Values of density of states near the Fermi level, lattice parameter a and Fermi velocity were computed with PBE in GPAW 26.7.0 for 13 crystals of the Cu3Au type that contain aluminium. They are listed below.

```
crystal	DOS within 0.2 eV of the Fermi level (states/eV per atom)	a (Å)	mean Fermi velocity (×10⁵ m/s)
Al3In	0.463	4.26	12.2
LiAl3	0.316	4.03	12.0
AlAg3	0.304	4.09	11.8
AlCu3	0.303	3.70	10.5
HfAl3	0.458	4.09	8.0
LuAl3	0.344	4.19	7.0
Al3Ni	0.488	3.85	6.9
CrAl3	0.362	3.90	5.8
TiAl3	0.588	3.98	5.2
AlPt3	0.713	3.92	3.8
AlPd3	0.803	3.91	3.4
AlFe3	0.506	3.66	2.8
AlCo3	1.573	3.58	1.6
```

For most crystals in the table, a larger lattice parameter a corresponds to a higher Fermi velocity. This does not hold for TiAl3 and AlCu3: TiAl3 has the larger lattice parameter a of the two, 3.98 Å compared with 3.70 Å, while its Fermi velocity of 5.2 ×10⁵ m/s is lower than the 10.5 ×10⁵ m/s of AlCu3. Al3In has the largest lattice parameter a (4.26 Å) and AlCo3 the smallest (3.58 Å).